# Ionisation energy and minimum direct gap for a set of films with (001) faces that contain silicon

Calculations with LDA, performed in VASP, provide the ionisation energy and minimum direct gap of the 8 films with (001) faces that contain silicon gathered in the following table. Before these calculations, the crystal structures had been relaxed with PBEsol.

<table>
<tr><th>crystal</th><th>crystal structure</th><th>film</th><th>ionisation energy (eV)</th><th>minimum direct gap (eV)</th></tr>
<tr><td>SiO2(001)</td><td>P4_12_12</td><td>7.0 Å</td><td>8.33</td><td>3.499</td></tr>
<tr><td>Si3GeO8(001)</td><td>Immm</td><td>9.1 Å</td><td>7.79</td><td>2.206</td></tr>
<tr><td>ZrSiO4(001)</td><td>I4_1/a</td><td>5.2 Å</td><td>7.71</td><td>4.149</td></tr>
<tr><td>SiGeO4(001)</td><td>P-42_1m</td><td>11.2 Å</td><td>6.75</td><td>0.888</td></tr>
<tr><td>SiGe(001)</td><td>Pmma</td><td>5.5 Å, H-capped</td><td>5.32</td><td>1.752</td></tr>
<tr><td>Si(001)</td><td>C2/m</td><td>11.0 Å, H-capped</td><td>5.09</td><td>1.200</td></tr>
<tr><td>Si3Ge2(001)</td><td>C2/m</td><td>10.6 Å, H-capped</td><td>5.00</td><td>1.192</td></tr>
<tr><td>CaMgSi(001)</td><td>Pnma</td><td>4.1 Å</td><td>2.85</td><td>0.460</td></tr>
</table>

In terms of ionisation energy, the table spans from CaMgSi(001), at 2.85 eV, up to SiO2(001), at 8.33 eV. Crystals with a higher ionisation energy tend to have a larger minimum direct gap as well.

An example of an exception is provided by SiGeO4(001) and Si(001). The ionisation energy is higher for SiGeO4(001) (6.75 eV) than for Si(001) (5.09 eV), but the minimum direct gap is smaller for SiGeO4(001), at 0.888 eV against 1.200 eV. The crystals Si3GeO8(001) and ZrSiO4(001) have nearly the same ionisation energy, 7.79 eV and 7.71 eV, yet their minimum direct gaps differ clearly, at 2.206 eV and 4.149 eV. If we separate the 4 crystals that contain oxygen from the rest, their mean ionisation energy is 7.64 eV, against 4.57 eV for the others.